**Net spin moment per atom and degree of spin polarisation near the Fermi level of crystals that contain manganese**

For 8 crystals that contain manganese, the net spin moment per atom and degree of spin polarisation near the Fermi level were computed at the BLYP level with SIESTA. The results are collected in the table. The geometries used here had been relaxed with PBE. The mean atomic mass is not a result of the calculations but follows directly from the formula.

| crystal | structure | net moment per atom (μB) | degree of spin polarisation (%) | mean atomic mass (u) |
|---|---|---|---|---|
| NaMn2HO5 | Cm | 0.70 | 33.70 | 24 |
| MnFeNi6 | P4/mmm | 1.25 | 40.14 | 58 |
| Mn3Ge | Cu3Au type | 1.32 | 48.05 | 59 |
| Mn5NiGeSn | Amm2 | 1.11 | 8.04 | 66 |
| MnFePd6 | P4/mmm | 1.08 | 20.95 | 94 |
| MnPtSb | half-Heusler | 1.34 | 72.04 | 124 |
| Zr3Hf4Mn | Pmm2 | 0.42 | 6.92 | 130 |
| MnFePt6 | P4/mmm | 1.10 | 0.95 | 160 |

Crystals with a higher degree of spin polarisation near the Fermi level tend to have a larger net spin moment per atom as well. Against this trend, the net spin moment per atom of NaMn2HO5 (0.70 μB) is smaller than that of Mn5NiGeSn (1.11 μB), even though the degree of spin polarisation near the Fermi level of NaMn2HO5 (33.70 %) is higher than that of Mn5NiGeSn (8.04 %).